These are my PBEsol results from CP2K 2026.2 for 7 crystals of three elements, listing the volume per atom, minimum optical phonon frequency and maximum zone-centre phonon frequency without LO shift of each.

| crystal | volume per atom (Å³) | min. optical phonon at Γ (cm⁻¹) | max. phonon at Γ, no LO shift (cm⁻¹) |
|---|---|---|---|
| RbK3Se2 (P6/mmm) | 40.20 | −47 | 165.82 |
| Cd2SeS (P3m1) | 26.84 | 37 | 263.20 |
| ZnSnAs2 (I-42d) | 25.85 | 54 | 240.86 |
| LiGaS2 (I-42d) | 19.85 | 109 | 388.32 |
| CaFe2As2 (I4/mmm) | 15.96 | 154 | 328.12 |
| WMo2Si6 (C222) | 13.36 | 170 | 424.13 |
| TiNi2Ge (Pmmn) | 12.40 | 96 | 303.69 |

The minimum optical phonon frequency and the volume per atom run against each other fairly well: a higher minimum optical phonon frequency mostly means a smaller volume per atom, with some exceptions. One case that doesn't fit is CaFe2As2 compared with TiNi2Ge. The minimum optical phonon frequency of CaFe2As2 is 154 cm⁻¹ and that of TiNi2Ge is 96 cm⁻¹, but the volume per atom of CaFe2As2 (15.96 Å³) is larger than the 12.40 Å³ of TiNi2Ge. The volume per atom ranges from 12.40 Å³ for TiNi2Ge up to 40.20 Å³ for RbK3Se2. Some frequencies in the table are negative. This is the usual way of writing imaginary frequencies, and their presence means the structure is not stable as given.